Density and volume per atom of crystals of four elements: Calculated Values

The density and volume per atom of 11 crystals of four elements were computed in VASP at the PBE+D3(BJ) level and are listed here. Of the quantities shown, the mean atomic mass is the one set by the formula alone.

| crystal | structure | mean atomic mass (u) | density (g/cm³) | volume per atom (Å³) |
|---|---|---|---|---|
| NbBiTe2Se2 | P-6m2 | 119 | 7.907 | 25.0 |
| Bi3SbBr4O4 | I4mm | 94 | 7.582 | 20.7 |
| W2Mo2Se3S5 | P3m1 | 80 | 7.269 | 18.2 |
| Nb2Mo2Te3Se5 | Pm | 96 | 7.242 | 22.1 |
| YTaTe2Se2 | P-6m2 | 114 | 7.222 | 26.2 |
| LuTaSe2S2 | Pm | 96 | 7.072 | 22.6 |
| SnPbBiP | R3m | 141 | 6.304 | 37.3 |
| ScInTeSe2 | R3m | 89 | 5.633 | 26.3 |
| GaIn3Te2Se2 | Cm | 103 | 5.484 | 31.3 |
| ScCuSbCl | R3m | 66 | 5.094 | 21.7 |
| Al2In3B3N8 | Pmm2 | 34 | 4.252 | 13.3 |

At 37.3 Å³, the volume per atom of SnPbBiP is the largest in the set, and at 13.3 Å³, that of Al2In3B3N8 is the smallest. In most pairs, the crystal with the larger volume per atom also has the higher mean atomic mass. ScInTeSe2 and Nb2Mo2Te3Se5 run against this tendency: ScInTeSe2 has the larger volume per atom (26.3 Å³ against 22.1 Å³), yet its mean atomic mass is lower, 89 u against 96 u.